Calculations with PBE in the unnamed plane-wave code supplied the mean nearest-neighbour distance and work function shown here for 8 films that contain palladium.

```
crystal,crystal structure,film,mean nearest-neighbour distance (Å),work function (eV)
Ti3Pd5(110),P4/mmm,11.7 Å,2.624,4.3
Pd3Te4Se2(10-10),–,"11 Å, Se at the surface",2.630,5.2
Hf3CoPd2Ge3(010),Amm2,17.7 Å,2.586,3.7
PdSe2(111),Pa-3,7.3 Å,2.516,5.4
NiPdSiGe(010),Pmn2_1,17.2 Å,2.386,4.7
AuPdSn2(11-20),P-3m1,6.3 Å,2.729,4.2
CoNi2PdSi6Ge2(11-20),–,"8 Å, Pd at the surface",2.358,4.6
PdTe2(10-10),–,"11 Å, Te at the surface",2.676,4.8
```

No clear relation between mean nearest-neighbour distance and work function appears in this table. Among all entries, AuPdSn2(11-20) shows the largest mean nearest-neighbour distance (2.729 Å) and CoNi2PdSi6Ge2(11-20) the smallest (2.358 Å).